## Results for films that contain oxygen: ionisation energy, electron affinity and band gap

I ran HSE06+D3(BJ) calculations in the unnamed plane-wave code for 6 films that contain oxygen, and the table gives the resulting ionisation energy, electron affinity and band gap. The geometries came from an earlier relaxation with PBE.

| crystal | crystal structure | film | ionisation energy (eV) | electron affinity (eV) | band gap (eV) |
|---|---|---|---|---|---|
| HfO2(001) | P2_1/c | 10.6 Å | 8.2 | 2.4 | 5.9 |
| NaNbO3(10-11) | R-3 | 13.4 Å | 7.6 | 2.3 | 5.3 |
| ScInCdO4(11-20) | R3m | 7.0 Å | 6.5 | 3.7 | 2.9 |
| GaCuO2(10-10) | P6_3/mmc | 10.5 Å | 5.9 | 3.9 | 1.9 |
| InCuO2(11-20) | R-3m | 6.7 Å | 5.4 | 4.0 | 1.4 |
| Rb2SnO2(100) | P2_12_12_1 | 8.8 Å | 3.0 | 0.6 | 2.3 |

Crystals with a higher ionisation energy mostly had a larger band gap as well. This did not hold for GaCuO2(10-10) compared with Rb2SnO2(100). With a higher ionisation energy of 5.9 eV against 3.0 eV, GaCuO2(10-10) still had a smaller band gap, 1.9 eV against 2.3 eV. Of all the crystals in the table, HfO2(001) came out with the highest ionisation energy, 8.2 eV, while Rb2SnO2(100) came out with the lowest ionisation energy, 3.0 eV.